The table lists the distance to the site's neighbours and change in volume per atom of 11 point defects in crystals that contain silicon, calculated with SevenNet-0+D3(BJ) in SevenNet.

```
crystal,crystal structure,defect,mean distance to neighbours (Å),change in volume (%)
HfSiO4,F-43m,"In-doped, cell of 24 atoms",2.0151,9.212
SiO2,rutile,12.5% Se,1.9579,5.946
SiGe3O8,Cmmm,"Sb-doped, cell of 24 atoms",2.0029,4.152
Si5GeN8,Pm,"S-doped, cell of 28 atoms",2.1334,3.714
Si3N4,P31c,"S-doped, cell of 28 atoms",2.1374,3.643
SiC,R3m,4.76% Bi,2.1959,3.308
SiS2,P2_1/c,12.5% In,2.4686,2.095
Si2GeN4,Cc,12.5% C,1.7996,2.038
SiGeO4,C2,"N-doped, cell of 36 atoms",1.8158,0.779
WMoSi4,P2,"Nb-doped, cell of 36 atoms",2.6304,0.735
ZnSiN2,R3m,"12.5% C, −1.2% biaxial strain in the (0001) plane",1.7517,0.428
```

The change in volume per atom ranges from 0.428 % for ZnSiN2 with 12.5% C to 9.212 % for In-doped HfSiO4. Across these crystals, distance to the site's neighbours and change in volume per atom vary without a clear connection. Crystals that contain oxygen (4 in the table) average 5.022 % in change in volume per atom, the remaining ones 2.280 %. With almost equal distance to the site's neighbours, 2.0151 Å for In-doped HfSiO4 and 2.0029 Å for Sb-doped SiGe3O8, the two differ clearly in change in volume per atom: 9.212 % against 4.152 %.